Below are 10 films with (100) faces with their mean nearest-neighbour distance and surface energy, all computed at the PET-OMAD-S level using UPET.

```
crystal,crystal structure,film,mean nearest-neighbour distance (Å),surface energy (J/m²)
V3B2(100),P4/mbm,8.5 Å,2.02,3.95
Ga2InN3(100),Cmc2_1,5.0 Å,1.90,1.75
HfTiN(100),Pmn2_1,4.7 Å,2.01,2.44
WMoN2(100),Pnnm,7.4 Å,2.11,2.12
SnSiO4(100),P-42_1m,6.7 Å,1.79,1.07
Al3Cu4(100),C2/m,12.7 Å,2.50,1.61
TiNbSi3Ge(100),C2,4.2 Å,2.55,1.68
Nb8In(100),I4/mmm,14.7 Å,2.77,2.49
WMoSi2Ge2(100),Cmmm,4.7 Å,2.56,1.88
La2SnS5(100),Pbam,11.9 Å,2.65,0.24
```

Comparing surface energy with mean nearest-neighbour distance across the table reveals no clear pattern. Of all entries, V3B2(100) has the highest surface energy, at 3.95 J/m², and La2SnS5(100) the lowest, at 0.24 J/m².